# Net spin moments per atom calculated for crystals of space group P2/m

We report here the net spin moments per atom of 8 crystals of space group P2/m, as calculated at the r2SCAN level in VASP. Prior to these calculations, all structures were relaxed with PBEsol. The mean atomic mass given in the table is derived from the composition alone and is not a result of the calculations.

| crystal | net moment per atom (μB) | mean atomic mass (u) |
|---|---|---|
| SrFeCuO3 | 0.50 | 42.5 |
| CoNiPd2O4 | 0.15 | 49.3 |
| Mn2CoNi | 2.17 | 56.9 |
| FeNi2 | 1.42 | 57.7 |
| FeCo2Ni | 1.74 | 58.1 |
| Co2NiCu | 1.05 | 60.0 |
| FeCoSn2 | 0.81 | 88.0 |
| MnPdTe2Se2 | 0.50 | 95.8 |

We find no evident correlation between the mean atomic mass and the net spin moment per atom across these crystals. The 5 crystals that contain nickel have a mean net spin moment per atom of 1.31 μB, compared with 0.60 μB for the remainder. Mn2CoNi shows the largest net spin moment per atom (2.17 μB) and CoNiPd2O4 the smallest (0.15 μB).